# Surface energy and mean nearest-neighbour distance across a set of films with (11-20) faces

For 8 films with (11-20) faces, we calculated the surface energy and mean nearest-neighbour distance with SevenNet-0+D3(BJ) in SevenNet, and the results are listed in the table.

\begin{tabular}{lrrrr}
\hline
crystal & crystal structure & film & surface energy (J/m²) & mean nearest-neighbour distance (Å) \\
\hline
AlGa2N3(11-20) & P3m1 & 4.7 Å & 2.209 & 1.85 \\
NaRhO2(11-20) & R-3m & 4.7 Å & 1.587 & 2.09 \\
MgSnN2(11-20) & P3m1 & 6.9 Å & 1.479 & 2.02 \\
LiBiO3(11-20) & R-3c & 5.5 Å & 1.159 & 1.99 \\
MgSnO3(11-20) & R-3 & 10.6 Å & 1.741 & 2.02 \\
ZnCdSe2(11-20) & P3m1 & 6.2 Å & 0.449 & 2.48 \\
Al5As2P3(11-20) & R3m & 4.0 Å & 0.816 & 2.34 \\
CdZnS2(11-20) & P3m1 & 5.9 Å & 0.565 & 2.35 \\
\hline
\end{tabular}

In most cases, going to a crystal with a larger mean nearest-neighbour distance brings a lower surface energy. A counterexample is NaRhO2(11-20), which has a larger mean nearest-neighbour distance than LiBiO3(11-20) (2.09 Å against 1.99 Å) and still a surface energy that is higher (1.587 J/m² against 1.159 J/m²). The surface energy runs from 0.449 J/m² for ZnCdSe2(11-20) up to 2.209 J/m² for AlGa2N3(11-20).